Point defects in crystals that contain titanium compared by density of states near the Fermi level, change in volume per atom and distance to the site's neighbours

The table below lists the calculated density of states near the Fermi level, change in volume per atom and distance to the site's neighbours of 16 point defects in crystals that contain titanium. All values were obtained with PBEsol in GPAW 26.7.0.

```
crystal,crystal structure,defect,DOS within 0.4 eV of the Fermi level (states/eV per atom),change in volume (%),mean distance to neighbours (Å)
MgTiB4,P6/mmm,25% C,0.248,-4.39,1.6894
HfTiNbC3,P3m1,16.7% N,0.274,-0.84,2.2583
Ti3Pb,P6_3/mmc,"25% Mg, +1.2% biaxial strain in the (0001) plane",1.245,-0.26,2.9556
Ti2Al9Ni2Cu2,P3m1,25% Co,0.462,-0.12,2.5963
TiSi,Pnma,6.25% Ge,0.401,0.48,2.5929
TiNbCo4,F-43m,"Zr-doped, cell of 24 atoms",1.425,0.94,2.8139
HfTiSi3Ge,C2,16.7% Sb,0.323,1.30,2.8178
ZrTiC2,R-3m,"Hf-doped, cell of 28 atoms",0.166,1.62,2.2584
TiC,rock salt,"Hf-doped, cell of 32 atoms",0.159,1.65,2.2108
Ti2SeS,Imm2,12.5% Te,0.349,1.67,2.6117
TiCoSi,P-62m,16.7% Ru,0.677,2.10,2.6486
TiCo2,cubic Laves,25% Sc,1.357,2.19,2.7930
TiNiSi4,P4/mmm,"Pt-doped, cell of 24 atoms",0.326,2.33,2.4608
ZrTi2,P6/mmm,25% Y,1.114,2.52,3.1022
TiTaC,Imma,25% Sc,0.574,2.68,2.2277
CaTi2S4,P2/m,12.5% Pb,0.503,3.68,2.7606
```

A larger distance to the site's neighbours usually goes along with a higher density of states near the Fermi level, although the pattern is not strict. One departure from the rule concerns HfTiSi3Ge with 16.7% Sb and TiTaC with 25% Sc. Although HfTiSi3Ge with 16.7% Sb has the larger distance to the site's neighbours (2.8178 Å, compared with 2.2277 Å), its density of states near the Fermi level of 0.323 states/eV per atom is lower than the 0.574 states/eV per atom of TiTaC with 25% Sc. Similar distances to the site's neighbours of 2.8139 Å and 2.8178 Å conceal a clear difference in density of states near the Fermi level between Zr-doped TiNbCo4 and HfTiSi3Ge with 16.7% Sb: 1.425 states/eV per atom compared with 0.323 states/eV per atom. Averaged over the 4 crystals that contain carbon, the distance to the site's neighbours is 2.2388 Å. For the remainder, the average is 2.6536 Å.